### A table of density, formation energy and volume per atom for crystals that contain molybdenum

We calculated the density, formation energy and volume per atom of 11 crystals that contain molybdenum with PBE, using VASP 6.6.1, and list them in the table. The mean atomic mass listed here follows from the formula and is not an outcome of the calculations.

\begin{tabular}{lrrrr}
\hline
crystal & density (g/cm³) & formation energy (eV/atom) & volume per atom (Å³) & mean atomic mass (u) \\
\hline
TaNb4W8Mo (Amm2) & 15.0 & -0.068 & 16.71 & 151.4 \\
W2MoSiC2 (Amm2) & 11.6 & -0.031 & 12.31 & 86.0 \\
HfMoC (Pnma) & 11.1 & -0.431 & 14.28 & 95.5 \\
HfMoP (P-62m) & 10.7 & -0.974 & 15.74 & 101.8 \\
NbMo7 (Im-3m) & 9.9 & -0.049 & 16.03 & 95.6 \\
WMo7N8 (Cm) & 9.9 & -0.405 & 10.16 & 60.5 \\
RuMo5N6 (P-3m1) & 9.2 & -0.238 & 10.05 & 55.4 \\
CrMoN2 (P3m1) & 8.0 & -0.436 & 9.13 & 44.0 \\
VW2MoSi8 (P4/mmm) & 7.6 & -0.404 & 13.42 & 61.6 \\
CrMoB2 (I4\_1md) & 7.5 & -0.491 & 9.43 & 42.4 \\
WMoO6 (P4mm) & 5.4 & -2.060 & 14.44 & 47.0 \\
\hline
\end{tabular}

Crystals with a larger volume per atom tend to have a higher mean atomic mass as well. Not every pair fits, however. Compared with W2MoSiC2, WMoO6 has the larger volume per atom, 14.44 Å³ against 12.31 Å³, and still its mean atomic mass of 47.0 u is lower than the 86.0 u of W2MoSiC2. Among the crystals, 3 contain nitrogen. Their volume per atom averages 9.78 Å³, while that of the others averages 14.04 Å³. The comparison of HfMoC with WMoO6 shows that a similar volume per atom (14.28 Å³ and 14.44 Å³) does not imply a similar mean atomic mass (95.5 u and 47.0 u). The largest volume per atom belongs to TaNb4W8Mo (16.71 Å³) and the smallest to CrMoN2 (9.13 Å³).